For this exercise we took 11 crystals of space group Pm and calculated their densities with PBE, using VASP. The results are in the table. The mean atomic mass depended only on the formula, so it was not part of the calculated results.

```
crystal        density (g/cm³)  mean atomic mass (u)
Co2PdIrGe4                 9.9                  88.4
Si4GeSn2C                  4.2                  54.3
MgZnGe2O4                  3.8                  37.4
Mn2ZnCdSe4                 4.8                  75.4
Ti4Ru2C3N3                 6.5                  39.3
Nb2Ni2Si3Ge                6.6                  57.5
CuSnO2                     6.5                  53.6
CsNaH2O2                   2.7                  31.7
Al3In3Co2CuAu              7.7                  80.4
MnCoBi2Sb2                 9.3                 129.2
AlGaIn2As4                 4.9                  78.3
```

The highest density in the table belonged to Co2PdIrGe4, with 9.9 g/cm³, and the lowest to CsNaH2O2, with 2.7 g/cm³. When we sorted the crystals by mean atomic mass, the density mostly rose along with it: where the mean atomic mass was higher, the density was usually higher too. Not all crystals followed this. Compared with Ti4Ru2C3N3, Mn2ZnCdSe4 had a higher mean atomic mass, 75.4 u against 39.3 u, and still a lower density, 4.8 g/cm³ against 6.5 g/cm³. Mn2ZnCdSe4 turned out less dense than Ti4Ru2C3N3 even though its atoms were heavier. This was because the volume per atom of Mn2ZnCdSe4 was 26.193 Å³, compared with 10.086 Å³ for Ti4Ru2C3N3. Since density equals mean atomic mass over volume per atom, the larger volume outweighed the higher mass. Likewise, AlGaIn2As4 had a higher mean atomic mass than Nb2Ni2Si3Ge (78.3 u versus 57.5 u). Its density, however, was lower: we obtained 4.9 g/cm³ for AlGaIn2As4 and 6.6 g/cm³ for Nb2Ni2Si3Ge. We found that AlGaIn2As4 had both the heavier atoms and the lower density. The extra room its atoms took up accounted for this: the volume per atom was 26.574 Å³, compared with 14.455 Å³ for Nb2Ni2Si3Ge. Dividing mean atomic mass by volume per atom gives density, so the volume difference decided the result. It was also useful to average by group. For the 3 crystals that contain cobalt, the mean density came to 9.0 g/cm³, compared with 5.0 g/cm³ for the remaining crystals.